Table of formation energy and lattice parameter a for crystals of space group P6_222

The table lists 13 crystals of space group P6_222. For each, it gives the formation energy and lattice parameter a. The values were calculated with PBEsol in the unnamed code.

```
crystal  formation energy (eV/atom)  a (Å)
MoPb2                          0.67  5.445
Al2Si                          0.11  4.752
Mg2Co                          0.07  5.094
Al2W                          -0.01  4.825
NbAl2                         -0.12  4.978
VGe2                          -0.27  4.751
TaSi2                         -0.58  4.763
VSi2                          -0.59  4.524
NbSi2                         -0.66  4.771
SrPt2Si                       -0.97  6.155
SnO2                          -1.26  5.978
GeO2                          -1.59  5.382
SiO2                          -2.84  5.080
```

The highest formation energy belonged to MoPb2. It came to 0.67 eV/atom. The lowest belonged to SiO2, at -2.84 eV/atom. In these crystals, the formation energy did not follow the lattice parameter a in any clear way. A similar lattice parameter a did not mean a similar formation energy. Mg2Co and SiO2 had lattice parameter a values of 5.094 Å and 5.080 Å, but formation energy values of 0.07 eV/atom and -2.84 eV/atom.